# The interlayer binding energy, layer spacing, band gap and mean nearest-neighbour distance of sheets that contain gallium

Below are calculated interlayer binding energy, layer spacing, band gap and mean nearest-neighbour distance for 8 sheets that contain gallium. The calculations used r2SCAN+D3(BJ) and ran in GPAW 26.7.0.

```
crystal                         form  binding energy of the two layers (J/m²)  layer spacing (Å)  band gap (eV)  mean nearest-neighbour distance (Å)
GaSb         turned 180°, Sb over Ga                                    0.418              9.293            0.0                                2.753
GaInSeS         parallel, Se over In                                    0.253              8.123            1.7                                2.491
GaSe            parallel, Se over Ga                                    0.249              8.041            2.1                                2.446
GaInSe2         parallel, Se over Ga                                    0.248              8.306            1.5                                2.554
GaInTe2   parallel, Te over a hollow                                    0.234              8.742            1.2                                2.677
GaS               parallel, S over S                                    0.164              8.391            2.6                                2.336
Ga2TeSe      turned 180°, Se over Te                                    0.154              8.966            1.4                                2.496
GaInTeSe     turned 180°, Te over Se                                    0.152              9.208            1.6                                2.628
```

GaSb has the largest layer spacing in the table, at 9.293 Å. GaSe has the smallest, at 8.041 Å. The mean nearest-neighbour distance and the layer spacing tend to rise together. Where the mean nearest-neighbour distance is larger, the layer spacing is usually larger too. GaInSeS and GaS go against the trend. The mean nearest-neighbour distance is 2.491 Å for GaInSeS and 2.336 Å for GaS. But the layer spacing is 8.123 Å for GaInSeS and 8.391 Å for GaS, so it is smaller for GaInSeS. The 3 crystals that contain tellurium have a mean layer spacing of 8.972 Å. The others average 8.431 Å.